## Crystals of four elements, calculated maximum atomic spin moment and density

Below are maximum atomic spin moment and density of 14 crystals of four elements. All values were calculated in VASP with PBE.

| crystal | structure | max. spin moment of an atom (μB) | density (g/cm³) |
|---|---|---|---|
| IrMoTe2Se2 | P2/m | 0.9 | 8.6 |
| Zr2NbMn8Al | P3m1 | 1.3 | 7.6 |
| Fe2SnPbO6 | P4/mmm | 2.8 | 7.7 |
| HfTi2VO8 | Pm | 0.9 | 3.6 |
| CoNi2Pt3Si3 | P3m1 | 1.9 | 10.6 |
| TiCoNiAg | P4mm | 0.4 | 8.3 |
| RbNiP3O9 | R3 | 1.7 | 2.9 |
| Gd8SeS3O8 | P-3m1 | 6.8 | 7.4 |
| Fe6Si3Ge2Sn | P3m1 | 1.3 | 6.7 |
| La2AlFeO6 | Fm-3m | 0.9 | 6.8 |
| Sr2RuSnO6 | I4/m | 1.4 | 6.2 |
| ZnCdCuO3 | Imm2 | 0.6 | 6.1 |
| MgMn6Al3As3 | P-6m2 | 2.2 | 5.8 |
| Cs2NaMoF6 | Fm-3m | 2.5 | 4.6 |

The density is highest for CoNi2Pt3Si3 (10.6 g/cm³) and lowest for RbNiP3O9 (2.9 g/cm³). These entries show no clear dependence of the density on the maximum atomic spin moment. Measured volumes are usually slightly smaller than those from PBE, so measured densities are slightly higher.